Here we collect 19 crystals of space group Cm and their shear modulus, longitudinal speed of sound, mean nearest-neighbour distance and Poisson's ratio. Every value was calculated with SevenNet-0, using SevenNet.

| crystal | shear modulus (GPa) | longitudinal speed of sound (km/s) | mean nearest-neighbour distance (Å) | Poisson's ratio |
|---|---|---|---|---|
| TiAu4Pt4 | 26.10 | 3.5 | 2.7671 | 0.432 |
| Sn4Te3SeS4 | 10.19 | 2.7 | 2.6950 | 0.321 |
| Hg2SeS | 10.55 | 2.8 | 2.6357 | 0.390 |
| In6As5P | 18.05 | 3.6 | 2.6331 | 0.317 |
| Hg5Se2S3 | 11.04 | 2.9 | 2.6214 | 0.387 |
| SiGe8Sn | 13.03 | 3.6 | 2.4877 | 0.372 |
| Si7Ge4Sn | 31.36 | 5.5 | 2.4096 | 0.303 |
| Al6SbAsP4 | 33.48 | 6.5 | 2.4016 | 0.316 |
| Al8SbP7 | 32.69 | 6.9 | 2.3866 | 0.324 |
| Al3GaS6 | 32.93 | 6.3 | 2.3084 | 0.305 |
| Li3AlGa2S5O | 27.80 | 5.4 | 2.2852 | 0.282 |
| BaSrIn2O5 | 39.88 | 5.1 | 2.2154 | 0.318 |
| YAlInN3 | 48.70 | 6.2 | 2.0382 | 0.334 |
| Mg3CdO4 | 36.36 | 6.3 | 2.0185 | 0.346 |
| MgCo3O4 | 24.79 | 5.7 | 1.9878 | 0.397 |
| Al2Ga9InN12 | 88.22 | 7.2 | 1.9463 | 0.286 |
| TiSiC2 | 60.96 | 8.8 | 1.9374 | 0.356 |
| NaSn2HO5 | 23.58 | 4.3 | 1.8436 | 0.307 |
| HfSiN2O | 58.72 | 5.6 | 1.7722 | 0.265 |

The highest shear modulus in the table belongs to Al2Ga9InN12 (88.22 GPa), the lowest shear modulus to Sn4Te3SeS4 (10.19 GPa). On the whole, the shear modulus and the longitudinal speed of sound go up together: a higher shear modulus tends to come with a higher longitudinal speed of sound. HfSiN2O and Al8SbP7 do not follow this. The shear modulus of HfSiN2O is higher (58.72 GPa versus 32.69 GPa), but its longitudinal speed of sound of 5.6 km/s is lower than the 6.9 km/s of Al8SbP7.